Effective electron mass and volume per atom of crystals that contain germanium

The table lists the effective electron mass and volume per atom of 9 crystals that contain germanium, calculated with PBEsol in VASP 6.6.1.

| crystal | structure | electron mass (mₑ) | volume per atom (Å³) |
|---|---|---|---|
| CsGeI2Cl | Pmm2 | 0.117 | 37.638 |
| Ge3Sn3N8 | R3 | 0.129 | 13.159 |
| SiGe2Sn3N8 | Pm | 0.209 | 13.921 |
| Si3GeC2 | Cmc2_1 | 0.302 | 13.034 |
| Zr2Hf2SiGe3O16 | P-4m2 | 0.589 | 11.418 |
| Cs2GeCl6 | Fm-3m | 0.617 | 29.527 |
| ScAuGe | half-Heusler | 0.621 | 19.860 |
| BaGe6N8 | Imm2 | 0.773 | 13.784 |
| WGe3Pb3O12 | R3 | 2.362 | 17.122 |

Across these crystals, the volume per atom does not follow the effective electron mass in any clear way.